We calculate the lattice parameter a and density of 11 crystals of space group P4_2/mnm that contain oxygen. We use PBEsol and run the calculations in the unnamed plane-wave code. The table below shows the results. The mean atomic mass is not a calculated result. It follows from the formula alone.

<table>
<tr><th>crystal</th><th>mean atomic mass (u)</th><th>a (Å)</th><th>density (g/cm³)</th></tr>
<tr><td>Fe2SeO6</td><td>31.85</td><td>4.36</td><td>5.714</td></tr>
<tr><td>WO2</td><td>71.95</td><td>4.95</td><td>10.932</td></tr>
<tr><td>NbO2</td><td>41.63</td><td>4.92</td><td>5.932</td></tr>
<tr><td>V2WO6</td><td>42.41</td><td>4.63</td><td>6.880</td></tr>
<tr><td>TaO2</td><td>70.98</td><td>4.95</td><td>10.122</td></tr>
<tr><td>ZrO2</td><td>41.07</td><td>4.85</td><td>5.366</td></tr>
<tr><td>MoO2</td><td>42.65</td><td>4.62</td><td>6.307</td></tr>
<tr><td>TiO2</td><td>26.62</td><td>4.59</td><td>4.281</td></tr>
<tr><td>VO2</td><td>27.65</td><td>4.54</td><td>4.777</td></tr>
<tr><td>Rh2WO6</td><td>53.96</td><td>4.62</td><td>8.426</td></tr>
<tr><td>HfO2</td><td>70.16</td><td>4.83</td><td>9.335</td></tr>
</table>

The table shows a trend. The lattice parameter a is usually larger in crystals whose mean atomic mass is higher. An exception is Rh2WO6 against ZrO2: Rh2WO6 has the higher mean atomic mass of the two (53.96 u against 41.07 u), yet its lattice parameter a of 4.62 Å is smaller than that of ZrO2 (4.85 Å).

Fe2SeO6 and TiO2 give one more counterexample. Here Fe2SeO6 has the higher mean atomic mass: 31.85 u versus 26.62 u. But the lattice parameter a of Fe2SeO6 is 4.36 Å, and that value is smaller than the 4.59 Å of TiO2. Follow one element down its group: VO2 4.54 Å, NbO2 4.92 Å, TaO2 4.95 Å. The lattice parameter a rises at each step.